Below are density and mean nearest-neighbour distance for 9 crystals that contain oxygen. The values come from SevenNet-0 calculations run in SevenNet. Mean atomic masses come from the formulas, not from the calculations.

| crystal | mean atomic mass (u) | density (g/cm³) | mean nearest-neighbour distance (Å) |
|---|---|---|---|
| SrLa2Hf3O9 (P-3m1) | 70 | 8.137 | 2.2352 |
| Cs2ScTa2O8 (P4/mmm) | 62 | 5.813 | 2.2892 |
| Ba2ScTaO6 (Amm2) | 60 | 6.824 | 2.1687 |
| Na3IO (Pm-3m) | 42 | 3.326 | 2.5607 |
| Al3In5O12 (P1) | 42 | 6.427 | 1.9791 |
| Mg2Zn3O5 (I-4m2) | 32 | 4.360 | 1.9977 |
| TiGeO4 (P6_3mc) | 31 | 2.211 | 1.7582 |
| TiMnO3 (R-3) | 30 | 4.452 | 1.9405 |
| Ca2Ti2SO5 (Amm2) | 29 | 3.313 | 2.0161 |

Crystals with a higher density mostly have a higher mean atomic mass as well. The tendency does not always hold. For TiMnO3, the density is higher than for Na3IO (4.452 g/cm³ against 3.326 g/cm³), and still its mean atomic mass is lower (30 u against 42 u). Na3IO is less dense than TiMnO3 even though its atoms are heavier. They take up more room: 21.159 Å³ per atom against 11.249 Å³. Density is mean atomic mass over volume per atom, so this accounts for the difference. SrLa2Hf3O9 has the highest density in the table, 8.137 g/cm³. TiGeO4 has the lowest, 2.211 g/cm³. Averaged over the 3 crystals that contain titanium, the density comes to 3.325 g/cm³. Over the others it comes to 5.814 g/cm³.